# Elastic constant C13 and volume per atom of crystals of three elements

I ran LDA calculations in SIESTA 5.4.2 for 6 crystals of three elements. The table gives their elastic constant C13 and volume per atom.

```
crystal  structure  C13 (GPa)  volume per atom (Å³)
GaInSb2       P3m1      26.04                  31.0
NaCuSe      P4/nmm      36.55                  17.6
GaInP2         R3m      40.94                  22.4
Zn2HgS3        R3m      52.18                  20.9
ZrPbN2        R-3m      92.16                  14.3
TiVN2        P-3m1     247.37                   8.9
```

- For volume per atom, GaInSb2 is at the top with 31.0 Å³. TiVN2 is at the bottom with 8.9 Å³.
- Volume per atom and elastic constant C13 mostly move in opposite directions. Where the volume per atom is larger, the elastic constant C13 is usually lower.
- GaInP2 and NaCuSe go against this. GaInP2 has the larger volume per atom, 22.4 Å³ against 17.6 Å³. Yet its elastic constant C13 is higher, 40.94 GPa against 36.55 GPa.